Here are minimum direct gap, density, mean nearest-neighbour distance and lattice parameter c for 7 crystals of space group Cm that contain oxygen. The calculations used LDA and were carried out in GPAW 26.7.0.

| crystal | minimum direct gap (eV) | density (g/cm³) | mean nearest-neighbour distance (Å) | c (Å) |
|---|---|---|---|---|
| ZrHfIn4Si2O14 | 2.869 | 5.80 | 1.822 | 6.5736 |
| Sc4ZrHfSi2O14 | 4.687 | 4.40 | 1.812 | 6.4908 |
| Zn3CdO4 | 0.309 | 6.35 | 1.960 | 5.6571 |
| BaZr2PbO6 | 3.773 | 7.35 | 2.129 | 8.2233 |
| MgZnO2 | 2.026 | 4.45 | 1.939 | 5.5282 |
| Y4ZrHfSi2O14 | 4.636 | 4.90 | 1.841 | 6.7542 |
| AlGa3O6 | 2.781 | 5.36 | 1.840 | 5.7642 |

Where the minimum direct gap is larger, the lattice parameter c is usually larger too. Sc4ZrHfSi2O14 and BaZr2PbO6 run against this tendency. The minimum direct gap of Sc4ZrHfSi2O14 is larger, at 4.687 eV against 3.773 eV. Yet its lattice parameter c is smaller, at 6.4908 Å against 8.2233 Å.

The mean minimum direct gap is 3.991 eV for the 4 crystals that contain zirconium. For the remaining crystals it is 1.705 eV. The minimum direct gap ranges from 0.309 eV for Zn3CdO4 to 4.687 eV for Sc4ZrHfSi2O14.